**Properties of crystals that contain silicon: mean nearest-neighbour distance and band gap**

For 13 crystals that contain silicon, the mean nearest-neighbour distance and band gap were computed with HSE06 using VASP, and the results are given in the table.

| crystal | structure | mean nearest-neighbour distance (Å) | band gap (eV) |
|---|---|---|---|
| CdSiSbAs | I2_12_12_1 | 2.5109 | 0.9 |
| Be2SiGeAsP3 | P1 | 2.2035 | 1.5 |
| CdSiP2 | I-42d | 2.3309 | 2.0 |
| Be2SiSnSb3As | P1 | 2.3951 | 0.6 |
| SrAu2SiS4 | I222 | 2.2999 | 2.0 |
| SiGeN2O | Cc | 1.6880 | 5.6 |
| Mg2Si | antifluorite | 2.7407 | 0.6 |
| Cd4SiSnO8 | P2/m | 2.0323 | 2.2 |
| Zn2Si2As3P | C2 | 2.3295 | 1.8 |
| MgGa2SiAs4 | Ama2 | 2.4007 | 0.8 |
| SiGe | wurtzite | 2.3969 | 1.0 |
| SnSiO4 | P6_3 | 1.6626 | 5.1 |
| TiSi | CsCl type | 2.6717 | 0.0 |

- The largest mean nearest-neighbour distance belongs to Mg2Si (2.7407 Å), the smallest to SnSiO4 (1.6626 Å).
- Crystals with a larger band gap generally have a smaller mean nearest-neighbour distance.
- Compared with Be2SiSnSb3As, CdSiSbAs has a larger band gap (0.9 eV versus 0.6 eV) but a larger mean nearest-neighbour distance (2.5109 Å versus 2.3951 Å), contrary to the general pattern.
- Similarly, CdSiP2 has a larger band gap than Be2SiGeAsP3 (2.0 eV and 1.5 eV, respectively), whereas its mean nearest-neighbour distance is larger, at 2.3309 Å against 2.2035 Å for Be2SiGeAsP3.